The table below lists the maximum lasting d-shell moment, Sommerfeld coefficient and maximum instantaneous d-shell moment of 12 crystals that contain oxygen, calculated with PBEsol+DMFT in w2dynamics 1.1.5 on the bands of Quantum ESPRESSO 7.5. Before these calculations, the structures had been relaxed with a different method, r2SCAN. DMFT describes the paramagnet at 600 K. The mean atomic mass column needs no calculation of the crystal. The formula fixes it.

| crystal | mean atomic mass (u) | max. lasting moment of a d shell (μB) | Sommerfeld coefficient γ (mJ/(K²·mol of atoms)) | max. instantaneous moment of a d shell (μB) |
|---|---|---|---|---|
| Sr4WMoO8 (Cmmm) | 54.16 | 1.75 | 3.15 | 2.3 |
| Ca2Ni2O5 (P4/mmm) | 30.84 | 0.51 | 2.63 | 1.3 |
| Ti6NO2 (P-31m) | 37.02 | 0.13 | 1.98 | 1.6 |
| NaTi2O4 (spinel) | 26.10 | 0.21 | 1.84 | 1.2 |
| CaPdS2O (Cmcm) | 45.32 | 0.19 | 1.83 | 1.0 |
| CaVO3 (Pnma) | 27.80 | 0.43 | 1.81 | 1.6 |
| SrPdS2O (Cmcm) | 54.83 | 0.16 | 1.69 | 1.0 |
| RuO3 (P6_322) | 37.27 | 0.15 | 0.88 | 1.7 |
| Ba2HfNbO6 (R-3m) | 64.21 | 0.31 | 0.80 | 1.5 |
| BaSrCuO3 (Pmmm) | 56.08 | 0.29 | 0.56 | 0.9 |
| Co4CuPt3O8 (R-3m) | 63.28 | 0.00 | 0.25 | 1.0 |
| SrCuPbO3 (C2/c) | 67.73 | 0.10 | 0.19 | 0.7 |

Among these crystals, SrCuPbO3 has the smallest Sommerfeld coefficient (0.19 mJ/(K²·mol of atoms)) and Sr4WMoO8 the largest (3.15 mJ/(K²·mol of atoms)). As a rule, the higher the mean atomic mass, the smaller the Sommerfeld coefficient, though not without exceptions. Not every pair follows this. For Sr4WMoO8 and CaVO3 the mean atomic mass is 54.16 u and 27.80 u, and the Sommerfeld coefficient is 3.15 mJ/(K²·mol of atoms) and 1.81 mJ/(K²·mol of atoms), so Sr4WMoO8 has the higher mean atomic mass but the larger Sommerfeld coefficient. Take the 3 crystals that contain copper. Their mean Sommerfeld coefficient is 0.33 mJ/(K²·mol of atoms), against 1.85 mJ/(K²·mol of atoms) for the others. With 54.16 u and 54.83 u, Sr4WMoO8 and SrPdS2O are close in mean atomic mass, yet their Sommerfeld coefficient is quite different, 3.15 mJ/(K²·mol of atoms) and 1.69 mJ/(K²·mol of atoms).